Calculations were carried out with VASP 6.6.1 at the LDA level for 11 crystals of two elements. The volume per atom and density obtained are listed below. Unlike the other quantities, the mean atomic mass follows from the composition alone and was not obtained from the calculations.

| crystal | mean atomic mass (u) | volume per atom (Å³) | density (g/cm³) |
|---|---|---|---|
| NaCl (CsCl type) | 29.2 | 19.12 | 2.54 |
| KCl (CsCl type) | 37.3 | 24.17 | 2.56 |
| CaSe (zinc blende) | 59.5 | 33.21 | 2.98 |
| Ti3Sn (ReO3 type) | 65.6 | 32.34 | 3.37 |
| GeSe (rock salt) | 75.8 | 21.03 | 5.99 |
| W2B (I4/mcm) | 126.2 | 11.99 | 17.47 |
| Re2C (P6_3/mmc) | 128.1 | 11.31 | 18.81 |
| Ag3Au (Cu3Au type) | 130.1 | 16.12 | 13.41 |
| YAu (CsCl type) | 142.9 | 21.73 | 10.92 |
| LaBi (zinc blende) | 173.9 | 47.23 | 6.12 |
| HfTa (Cmmm) | 179.7 | 18.69 | 15.97 |

Of all entries, LaBi has the largest volume per atom and Re2C the smallest, with 47.23 Å³ and 11.31 Å³ respectively. Crystals with a higher density tend to have a smaller volume per atom. A departure from this tendency is seen for LaBi and NaCl. Although the density of LaBi (6.12 g/cm³) is higher than that of NaCl (2.54 g/cm³), its volume per atom is larger, at 47.23 Å³ against 19.12 Å³. The higher density of LaBi compared with NaCl is obtained despite its larger volume per atom. The reason is the mean atomic mass, which is 173.9 u for LaBi and 29.2 u for NaCl. Density being mean atomic mass over volume per atom, the difference in mass decides the result.